Selected crystals that contain nitrogen: calculated band gap and bulk modulus

Values of band gap and bulk modulus are given for 19 crystals that contain nitrogen. They were obtained from GFN1-xTB calculations run in tblite 0.8.0.

| crystal | structure | band gap (eV) | bulk modulus (GPa) |
|---|---|---|---|
| B3PN2 | R32 | 2.046 | 62.28 |
| B6PN5 | P-6m2 | 0.000 | 118.86 |
| Si2PbN4 | Pm | 0.793 | 122.93 |
| InB5As3N3 | Cm | 0.000 | 125.93 |
| B6AsN5 | P-62m | 0.670 | 129.19 |
| B3AsN2 | C2/m | 0.000 | 129.93 |
| Si2PbN4 | Cc | 1.458 | 145.39 |
| HfSi4PbN8 | P1 | 1.636 | 151.55 |
| AlB5As3N3 | Cm | 0.210 | 176.09 |
| B8P7N | P3m1 | 1.906 | 177.27 |
| Si2PbN4 | Imma | 0.580 | 183.08 |
| B4AsPN2 | P1 | 0.000 | 183.71 |
| B6AsP2N3 | P31m | 0.697 | 210.87 |
| TiSi5N8 | F-43m | 1.505 | 215.57 |
| B2AsN | P3m1 | 0.000 | 231.14 |
| B6SbN5 | Cm | 0.000 | 241.60 |
| B4PN3 | Amm2 | 0.268 | 287.49 |
| B4PN3 | P-43m | 4.793 | 292.71 |
| B6AsN5 | P31m | 4.610 | 312.21 |

The data show no systematic dependence of bulk modulus on band gap.